Computed mean nearest-neighbour distance and density of states near the Fermi level for crystals of three elements

The following table gives mean nearest-neighbour distance and density of states near the Fermi level for 18 crystals of three elements. The values were obtained with r2SCAN, as implemented in the unnamed plane-wave code. The mean atomic mass is derived from the composition and does not depend on the calculations.

| crystal | mean nearest-neighbour distance (Å) | DOS within 0.2 eV of the Fermi level (states/eV per atom) | mean atomic mass (u) |
|---|---|---|---|
| SiSn2Pb (P2_1/m) | 2.6385 | 0.07 | 118 |
| Si2SnPb5 (P3m1) | 2.7220 | 0.19 | 151 |
| Ir4SiGe (P-6m2) | 2.5144 | 0.46 | 145 |
| InCuPd2 (P3m1) | 2.6660 | 0.42 | 98 |
| SrAuGe3 (I4mm) | 2.7422 | 0.23 | 100 |
| TiNi4Si3 (R3) | 2.3643 | 0.63 | 46 |
| CoAuSn4 (P4/mmm) | 2.7329 | 0.44 | 122 |
| TaIr2Mo5 (P-4m2) | 2.5629 | 1.02 | 131 |
| Ti2MoGe2 (P4/mbm) | 2.5363 | 0.36 | 67 |
| NbWMo2 (F-43m) | 2.7600 | 0.45 | 117 |
| Lu3Sc5Te (P-62m) | 3.1050 | 0.95 | 97 |
| LaInSb (I4_1md) | 3.0468 | 0.38 | 125 |
| TiMoN2 (Pnnm) | 2.1393 | 0.40 | 43 |
| Ti3NO2 (P-3m1) | 2.1067 | 0.53 | 32 |
| TaNb2P3 (Immm) | 2.4918 | 0.62 | 77 |
| TiTa2C3 (P-3m1) | 2.2058 | 0.31 | 74 |
| Ti2PtSi2 (P4/mbm) | 2.4489 | 0.57 | 69 |
| Ti3Ta3Al2 (R32) | 2.6359 | 1.33 | 93 |

In general, the mean nearest-neighbour distance is larger where the mean atomic mass is higher. Ir4SiGe and Lu3Sc5Te run against this tendency. The mean atomic mass is 145 u for Ir4SiGe and 97 u for Lu3Sc5Te, but the mean nearest-neighbour distance of Ir4SiGe, 2.5144 Å, is smaller than that of Lu3Sc5Te, 3.1050 Å.